This table lists 14 crystals of space group R3m together with their minimum optical phonon frequency, shear modulus and longitudinal speed of sound, each computed with SevenNet-l3i5 as implemented in SevenNet.

| crystal | min. optical phonon at Γ (cm⁻¹) | shear modulus (GPa) | longitudinal speed of sound (km/s) |
|---|---|---|---|
| SiSn2Pb | 37.28 | 12.0 | 3.2 |
| GaHgSbTe | 26.78 | 13.3 | 2.7 |
| Zn2Cd3Te5 | 22.07 | 14.3 | 3.2 |
| SiGeSn2 | 59.00 | 18.3 | 4.0 |
| Al2Cu2Ag | 56.18 | 33.4 | 4.9 |
| BaTiO3 | 155.08 | 36.8 | 5.0 |
| YTaCu8Ag2 | 52.11 | 36.8 | 4.3 |
| CoCu2Ag | 52.44 | 42.0 | 4.6 |
| Al2Cu2Pt | 74.51 | 48.4 | 4.9 |
| Zr2Hf3NO4 | 42.95 | 50.7 | 5.6 |
| MgGa3InCdO8 | 97.62 | 55.6 | 6.2 |
| NbWC | 127.54 | 61.0 | 5.0 |
| HfNbSiC | 129.15 | 81.3 | 5.7 |
| Hf2TiNb2C5 | 81.40 | 168.5 | 7.2 |

Across the table, the minimum optical phonon frequency spans from 22.07 cm⁻¹ in Zn2Cd3Te5 up to 155.08 cm⁻¹ in BaTiO3. A higher minimum optical phonon frequency is, for the most part, accompanied by a higher longitudinal speed of sound.

One exception is SiGeSn2 relative to Zr2Hf3NO4. The minimum optical phonon frequency is 59.00 cm⁻¹ for SiGeSn2 and 42.95 cm⁻¹ for Zr2Hf3NO4, but the longitudinal speed of sound of SiGeSn2, 4.0 km/s, is lower than the 5.6 km/s of Zr2Hf3NO4. Averaged over the 3 crystals that contain niobium, the minimum optical phonon frequency is 112.70 cm⁻¹. For the other crystals the mean is 61.46 cm⁻¹.